Table of maximum atomic spin moment, distance to the site's neighbours, maximum gap near the Fermi level and change in volume per atom for point defects in crystals that contain silicon

For 8 point defects in crystals that contain silicon, I calculated the maximum atomic spin moment, distance to the site's neighbours, maximum gap near the Fermi level and change in volume per atom with PBE in Quantum ESPRESSO. The results are in the table below.

```
crystal    crystal structure                                                                 defect  max. spin moment of an atom (μB)  mean distance to neighbours (Å)  max. gap near the Fermi level (eV)  change in volume (%)
SiGeO4                    Cc                                                               16.7% Al                              0.22                            1.751                               3.912                  2.54
HfSiC2                   R3m  Sb-doped, +2.25% biaxial strain in the (0001) plane, cell of 28 atoms                              0.03                            2.233                               1.054                  1.58
SiGe2PbO8                 C2                                                                12.5% N                              0.68                            1.899                               1.764                  1.57
Si3N4                  I-43d                                                               8.33% Al                              0.06                            1.871                               3.928                  1.56
SiGe5N8                   Pm                                              C-doped, cell of 28 atoms                              0.43                            1.898                               1.315                  1.09
TaInSi2O8              I-4m2                                             Ti-doped, cell of 48 atoms                              0.67                            2.175                               3.398                 -0.97
MgSiN2                Pna2_1                                                                12.5% B                              0.13                            1.619                               3.753                 -1.99
SiO2                P4_12_12                                              B-doped, cell of 24 atoms                              0.16                            1.462                               5.380                 -5.71
```

The maximum gap near the Fermi level and the distance to the site's neighbours tend to move in opposite directions: crystals with a larger maximum gap near the Fermi level mostly show a smaller distance to the site's neighbours. This does not hold for Si3N4 with 8.33% Al and MgSiN2 with 12.5% B. The maximum gap near the Fermi level of Si3N4 with 8.33% Al is larger, at 3.928 eV against 3.753 eV, but its distance to the site's neighbours is larger, at 1.871 Å against 1.619 Å. In the table, Sb-doped HfSiC2 has the largest distance to the site's neighbours and B-doped SiO2 the smallest distance to the site's neighbours, with values of 2.233 Å and 1.462 Å respectively.